Each of the 7 crystals that contain caesium below is given with its density, effective electron mass and effective hole mass. These were calculated with PBE in VASP.

```
crystal              density (g/cm³)  electron mass (mₑ)  hole mass (mₑ)
Cs2RbSn3Br9 (P-3m1)              3.9                0.13            0.07
Cs3As (Fm-3m)                    4.3                0.15            0.80
Cs2Zn3SeN2 (P6/mmm)              3.8                0.23            0.59
CsRbPb2Br6 (P4/mmm)              4.3                0.23            0.18
CsAu (CsCl type)                 6.5                0.27            0.23
CsYCdTe2Se (Cmcm)                5.1                0.32            0.41
CsLaAl2As2 (Pm)                  3.7                0.59            0.36
```

The effective hole mass does not follow the density in any clear way. The density is highest for CsAu (6.5 g/cm³) and lowest for CsLaAl2As2 (3.7 g/cm³).

Some of these crystals exist only on paper. Calculations of this kind do not show which ones can be made.